# Computed change in volume per atom and distance to the site's neighbours of point defects in crystals that contain gold

We calculated change in volume per atom and distance to the site's neighbours for 6 point defects in crystals that contain gold. The method was PBE. The program was VASP 6.6.1. The results are listed below.

| crystal | crystal structure | defect | change in volume (%) | mean distance to neighbours (Å) |
|---|---|---|---|---|
| Hf2Au | I4/mmm | 25% Nb | -3.0 | 3.06 |
| Au | fcc | 3.7% Ga | -0.2 | 2.91 |
| InAuSb2 | R3m | Mg-doped, cell of 28 atoms | -0.5 | 2.83 |
| Cu3Au | Cu3Au type | Cd-doped, cell of 32 atoms | 0.6 | 2.70 |
| YAuO2 | P6_3/mmc | N-doped, −1.5% biaxial strain in the (0001) plane, cell of 32 atoms | 0.1 | 2.23 |
| Rb3AuO2 | R-3c | Zn-doped, cell of 24 atoms | 2.5 | 1.82 |

Where the distance to the site's neighbours is larger, the change in volume per atom is usually smaller. Au with 3.7% Ga and Mg-doped InAuSb2 are one exception to this. The distance to the site's neighbours of Au with 3.7% Ga is larger (2.91 Å against 2.83 Å). Its change in volume per atom is larger (-0.2 % against -0.5 %). The distance to the site's neighbours ranges from 1.82 Å for Zn-doped Rb3AuO2 to 3.06 Å for Hf2Au with 25% Nb.